**Values of transverse speed of sound, volume per atom, elastic constant C13 and elastic constant C12 for crystals of space group P-3m1**

The table lists the transverse speed of sound, volume per atom, elastic constant C13 and elastic constant C12 of 10 crystals of space group P-3m1, calculated with CHGNet 0.3.0 in the chgnet package.

| crystal | transverse speed of sound (km/s) | volume per atom (Å³) | C13 (GPa) | C12 (GPa) |
|---|---|---|---|---|
| MgBe2N2 | 5.64 | 7.74 | 112.25 | 112.8 |
| W2MoO9 | 3.89 | 14.36 | 159.08 | 108.0 |
| MgBe2P2 | 2.71 | 14.40 | -7.28 | -11.1 |
| LiCrS2 | 2.79 | 16.04 | 37.06 | 50.6 |
| MgBe2As2 | 1.79 | 16.21 | 71.49 | 66.8 |
| Rb2SnF6 | 1.44 | 18.52 | 12.00 | 15.6 |
| Cs2SnF6 | 1.29 | 21.09 | 14.31 | 15.4 |
| BaCd2P2 | 1.38 | 26.36 | 25.99 | 31.8 |
| Pb3Te2Se | 0.62 | 33.67 | 28.61 | 29.5 |
| BaCd2Sb2 | 0.33 | 33.71 | 16.32 | 23.1 |

On the whole, the volume per atom falls as the transverse speed of sound rises, though not in every case. The tendency does not hold for LiCrS2 and MgBe2P2: the transverse speed of sound of LiCrS2 is higher (2.79 km/s against 2.71 km/s), but its volume per atom, 16.04 Å³, is larger than that of MgBe2P2, 14.40 Å³. The volume per atom ranges from 7.74 Å³ for MgBe2N2 to 33.71 Å³ for BaCd2Sb2. For the 3 crystals that contain beryllium, the volume per atom averages 12.78 Å³. The remaining crystals average 23.39 Å³.